Calculated Fermi velocity and mean nearest-neighbour distance of crystals that contain palladium

For 17 crystals that contain palladium, the Fermi velocity and mean nearest-neighbour distance are given in the following table. The values were obtained from calculations with LDA in VASP.

| crystal | structure | mean Fermi velocity (×10⁵ m/s) | mean nearest-neighbour distance (Å) |
|---|---|---|---|
| LiGa2Pd | Heusler | 10.894 | 2.60 |
| AuPd3 | Pmm2 | 2.182 | 2.72 |
| LiPdSn2 | Heusler | 7.854 | 2.86 |
| TiPdSi2 | P4/mmm | 4.365 | 2.63 |
| AlPd3 | Cu3Au type | 3.617 | 2.70 |
| NiPdO2 | R-3m | 3.156 | 1.92 |
| Au2PdSn | Heusler | 7.687 | 2.81 |
| Li2CdPd | Heusler | 9.206 | 2.62 |
| ZnPdRuPb | P4mm | 4.921 | 2.68 |
| TiPd3 | Cu3Au type | 2.599 | 2.71 |
| FeCo2Pd | P4/mmm | 2.902 | 2.52 |
| Mn2CoPd | Pmmm | 2.469 | 2.47 |
| PdPt | R-3m | 3.595 | 2.73 |
| PdSb | NiAs type | 8.214 | 2.72 |
| PdPtS2 | R3m | 6.117 | 2.29 |
| Al2AuPd | Heusler | 12.487 | 2.67 |
| PdSnSb2 | R3m | 7.153 | 2.63 |

No clear relation between Fermi velocity and mean nearest-neighbour distance can be seen in this table. The smallest mean nearest-neighbour distance in this set, 1.92 Å, belongs to NiPdO2, and the largest mean nearest-neighbour distance, 2.86 Å, belongs to LiPdSn2.